**Results for crystals of two elements: net spin moments per atom**

We ran LDA calculations in GPAW for 10 crystals of two elements, and the table gives their net spin moments per atom. Structural relaxation was done beforehand, with rev-vdW-DF2. Unlike the other columns, the mean atomic mass comes from the formula and was not calculated.

\begin{tabular}{lrrr}
\hline
crystal & structure & mean atomic mass (u) & net moment per atom (μB) \\
\hline
FeTe & Cmme & 92 & 0.00 \\
CoBr2 & CdI2 type & 73 & 1.00 \\
FeBr2 & CdI2 type & 72 & 1.33 \\
MnBr2 & CdI2 type & 72 & 1.67 \\
CrSe2 & Fd-3m & 70 & 0.72 \\
VSe2 & CdI2 type & 70 & 0.00 \\
CuCl2 & R-3m & 45 & 0.32 \\
CuCl2 & C2/m & 45 & 0.00 \\
CoCl2 & CdI2 type & 43 & 1.00 \\
CrS2 & Fd-3m & 39 & 0.67 \\
\hline
\end{tabular}

Knowing the mean atomic mass of a crystal in this table tells little about its net spin moment per atom.